Table of effective electron masses for crystals that contain zinc

Below are the effective electron masses of 11 crystals that contain zinc. The calculations used PBEsol as implemented in GPAW 26.7.0. Before the calculations, each structure was relaxed using PBE. No calculation is needed for the mean atomic mass, since the formula determines it.

| crystal | structure | electron mass (mₑ) | mean atomic mass (u) |
|---|---|---|---|
| ZnCd2TeS2 | Imm2 | 0.08 | 80 |
| ZnCd2TeSeS | Pmm2 | 0.06 | 88 |
| MgZn2CdO4 | Pm | 0.27 | 41 |
| MgZn2Cd3S6 | P3m1 | 0.15 | 57 |
| ZnCdSn2O4 | Pm | 0.51 | 60 |
| Sc2ZnO4 | spinel | 0.41 | 31 |
| Zn3HgS4 | P3m1 | 0.11 | 66 |
| MgZn2HgS4 | P3m1 | 0.14 | 60 |
| TiZn2SnO6 | C2/m | 0.36 | 39 |
| Mg2ZnTe2S | P3m1 | 0.15 | 67 |
| MgSc4ZnO8 | F-43m | 0.53 | 28 |

- MgSc4ZnO8 has the largest effective electron mass in the table, 0.53 mₑ, and ZnCd2TeSeS has the smallest effective electron mass, 0.06 mₑ.
- Compared pair by pair, the crystal whose effective electron mass is larger usually has the lower mean atomic mass.
- The tendency does not hold for ZnCdSn2O4 and MgZn2CdO4. Although ZnCdSn2O4 has a larger effective electron mass (0.51 mₑ against 0.27 mₑ), its mean atomic mass of 60 u is higher than the 41 u of MgZn2CdO4.
- For the 6 entries that contain sulfur, the mean effective electron mass comes to 0.12 mₑ. The other entries average 0.42 mₑ.